Calculations with PBEsol in the unnamed code provide the volume per atom and band gap of the 13 crystals that contain lithium gathered in the table below.

| crystal | volume per atom (Å³) | band gap (eV) |
|---|---|---|
| LiF (zinc blende) | 10.02 | 7.67 |
| CsLiWO4 (I-4) | 20.29 | 4.84 |
| Rb2LiAsF6 (Fm-3m) | 14.59 | 4.54 |
| LiTaO3 (R3c) | 10.49 | 3.80 |
| LiNbO3 (R3c) | 10.52 | 3.51 |
| Li2NiO2 (P-3m1) | 8.33 | 3.35 |
| LiH (rock salt) | 7.88 | 2.73 |
| Li2O2 (P6_3/mmc) | 7.99 | 2.20 |
| Rb2LiRhF6 (Fm-3m) | 13.79 | 1.86 |
| Li3N (P6/mmm) | 10.83 | 1.09 |
| SrLi4P2 (R-3m) | 17.32 | 0.89 |
| Li3Bi (Fm-3m) | 18.40 | 0.39 |
| LiFeAs (P4/nmm) | 14.03 | 0.00 |

In this table the volume per atom does not follow the band gap in any evident manner. The 3 crystals that contain fluorine have a mean band gap of 4.69 eV, whereas the others average 2.28 eV. Of the crystals listed, LiF has the largest band gap, 7.67 eV, and LiFeAs the smallest, at 0.00 eV.